Each row holds one of 7 crystals of space group P3m1. The columns give bulk modulus and Young's modulus. The values come from calculations with MACE-MPA-0 in MACE.

| crystal | bulk modulus (GPa) | Young's modulus (GPa) |
|---|---|---|
| TiMo3CN3 | 347.2 | 391.5 |
| Ta3Nb4WC4 | 275.0 | 295.2 |
| HfNbCN | 269.4 | 389.5 |
| ZrTaNbO6 | 264.3 | 206.3 |
| HfTa3As2C2 | 226.8 | 227.0 |
| TaSi5C6 | 205.5 | 300.1 |
| AlGa2P3 | 84.9 | 107.7 |

A higher bulk modulus mostly goes with a higher Young's modulus. This is a tendency, not a strict rule. Compare ZrTaNbO6 with TaSi5C6. The bulk modulus of ZrTaNbO6 is higher: 264.3 GPa against 205.5 GPa. The Young's modulus of ZrTaNbO6 is lower: 206.3 GPa against 300.1 GPa.